Films with (0001) faces: work function and density of states near the Fermi level

This data set lists the work function and density of states near the Fermi level of 14 films with (0001) faces. All values were calculated with LDA in CP2K. The crystal structures had been relaxed beforehand with PBEsol, not with the method used for these calculations.

| crystal | crystal structure | film | work function (eV) | DOS within 0.2 eV of the Fermi level (states/eV per atom) |
|---|---|---|---|---|
| InCu3O2(0001) | R-3m | 9.7 Å | 5.0 | 0.056 |
| Ge3Sn2Pb3(0001) | – | 11 Å, Ge at the surface | 4.5 | 0.511 |
| Cu3Sn2Pb3(0001) | – | 11 Å, Cu at the surface | 4.7 | 0.514 |
| SnPb3(0001) | – | 11 Å, Pb at the surface | 4.3 | 0.528 |
| CrSn2(0001) | P6_422 | 5.0 Å | 4.4 | 0.573 |
| AlMoSi(0001) | P3_212 | 8.8 Å | 4.4 | 0.661 |
| MgNi4S6(0001) | R-3 | 16.0 Å | 5.2 | 0.678 |
| VSi2(0001) | P6_222 | 10.5 Å | 4.6 | 0.745 |
| V2O3(0001) | R-3c | 4.7 Å | 3.3 | 0.781 |
| Mn3Sn(0001) | P6_3/mmc | 8.5 Å | 4.4 | 1.118 |
| Co3Si(0001) | P6_3/mmc | 3.9 Å | 4.9 | 1.211 |
| Zr(0001) | hcp | 12.8 Å | 4.6 | 1.253 |
| La(0001) | P6_3/mmc | 20.5 Å | 3.5 | 1.304 |
| Ti3Sn(0001) | P6_3/mmc | 9.4 Å | 4.6 | 1.470 |

No consistent link between density of states near the Fermi level and work function is apparent in these data. Ti3Sn(0001) has the highest density of states near the Fermi level of all entries, at 1.470 states/eV per atom. At the other end is InCu3O2(0001), with 0.056 states/eV per atom.